**Band gap, mean nearest-neighbour distance and formation energy for a set of crystals of space group I-42m**

The table below lists the band gap, mean nearest-neighbour distance and formation energy of 6 crystals of space group I-42m, which we calculate with PBEsol in VASP 6.6.1. We take the mean atomic mass directly from the formula rather than from the calculations.

```
crystal       mean atomic mass (u)  band gap (eV)  mean nearest-neighbour distance (Å)  formation energy (eV/atom)
Zr4Ag4Si5Ge3                 72.17            0.0                               2.6906                       −0.45
In4GeP2Te                    90.18            0.0                               2.6176                       −0.12
ZnCu2GeTe4                   96.94            0.0                               2.5582                       −0.14
CaAg2GeO4                    49.06            0.3                               1.9644                       −1.43
BeAl2SiAs4                   48.84            1.0                               2.3341                       −0.29
LaLuAl2O6                    46.38            3.8                               1.9873                       −3.38
```

In most cases, a crystal with a higher mean atomic mass has a smaller band gap.